Calculated volume per atom, density of states near the Fermi level and formation energy for crystals that contain tellurium

For 6 crystals that contain tellurium, the volume per atom, density of states near the Fermi level and formation energy were calculated with PBE+D4 using CP2K 2026.2, and the results are given below.

| crystal | structure | volume per atom (Å³) | DOS within 0.2 eV of the Fermi level (states/eV per atom) | formation energy (eV/atom) |
|---|---|---|---|---|
| Bi2TeO2 | I4/mmm | 20.50 | 0.1 | -0.954 |
| InBiTeO | P4/nmm | 24.09 | 0.4 | -0.552 |
| GaSbTeSe2 | R3m | 25.32 | 0.2 | -0.289 |
| CdTe | rock salt | 27.80 | 0.4 | -0.299 |
| In2Te3 | R-3m | 30.26 | 0.3 | -0.282 |
| BiTe3 | R3m | 32.35 | 0.7 | 0.024 |

Crystals with a higher formation energy mostly have a larger volume per atom as well. GaSbTeSe2 and CdTe break the pattern. The formation energy is -0.289 eV/atom for GaSbTeSe2 and -0.299 eV/atom for CdTe, yet the volume per atom of GaSbTeSe2, 25.32 Å³, is smaller than the 27.80 Å³ of CdTe. The largest volume per atom belongs to BiTe3, at 32.35 Å³, while Bi2TeO2 has the smallest, at 20.50 Å³.